Calculated work function and mean nearest-neighbour distance for films with (010) faces that contain oxygen

We calculated the work function and mean nearest-neighbour distance of 6 films with (010) faces that contain oxygen with PBE, using VASP 6.6.1. The table shows the results.

<table>
<tr><th>crystal</th><th>crystal structure</th><th>film</th><th>work function (eV)</th><th>mean nearest-neighbour distance (Å)</th></tr>
<tr><td>VO2(010)</td><td>Pnma</td><td>7.7 Å</td><td>4.76</td><td>1.7662</td></tr>
<tr><td>Li2CuO2(010)</td><td>Immm</td><td>7.4 Å</td><td>3.52</td><td>1.9156</td></tr>
<tr><td>Ta3WO8(010)</td><td>Cmmm</td><td>3.5 Å</td><td>5.15</td><td>1.9768</td></tr>
<tr><td>PtOsO4(010)</td><td>Cmmm</td><td>12.9 Å</td><td>6.25</td><td>1.9806</td></tr>
<tr><td>HfSn3O8(010)</td><td>Cmmm</td><td>3.4 Å</td><td>5.99</td><td>2.0490</td></tr>
<tr><td>ZnBe3O4(010)</td><td>–</td><td>10 Å, O at the surface</td><td>4.61</td><td>1.6280</td></tr>
</table>

Crystals with a larger work function mostly have a larger mean nearest-neighbour distance as well. The tendency does not hold for VO2(010) and Li2CuO2(010). Although the work function of VO2(010) is larger (4.76 eV against 3.52 eV), its mean nearest-neighbour distance is smaller (1.7662 Å against 1.9156 Å). The work function ranges from 3.52 eV for Li2CuO2(010) to 6.25 eV for PtOsO4(010).